Table of crystals that contain oxygen with Poisson's ratio, longitudinal speed of sound and elastic constant C33

The following table holds Poisson's ratio, longitudinal speed of sound and elastic constant C33 of 12 crystals that contain oxygen, as computed with SevenNet-l3i5 in SevenNet 0.13.0.

| crystal | structure | Poisson's ratio | longitudinal speed of sound (km/s) | C33 (GPa) |
|---|---|---|---|---|
| AgReO4 | I4_1/a | 0.43 | 2.163 | 50.26 |
| TiBiO3 | R3m | 0.30 | 4.235 | 106.11 |
| LiLaTi2O6 | P4/mmm | 0.30 | 7.781 | 300.01 |
| Ba2CeNbO6 | P4/mmm | 0.29 | 5.719 | 229.72 |
| LiAg2AsO4 | I-42m | 0.42 | 3.799 | 109.58 |
| ScGaBi2O6 | R3 | 0.30 | 4.579 | 141.76 |
| YAlGa2O6 | R3 | 0.32 | 6.848 | 236.58 |
| PbSb2O6 | R3 | 0.29 | 2.994 | 34.67 |
| Al2Ga5BiO12 | R3 | 0.32 | 6.388 | 242.00 |
| YTaSi2O8 | I-4m2 | 0.31 | 7.664 | 453.90 |
| Co2O3 | R-3c | 0.44 | 9.182 | 442.37 |
| BaSrHf2O6 | P4/mmm | 0.25 | 6.111 | 322.28 |

For the Poisson's ratio, Co2O3 leads the table with 0.44, and BaSrHf2O6 comes last with 0.25. We find no clear link between the longitudinal speed of sound and the Poisson's ratio for these crystals.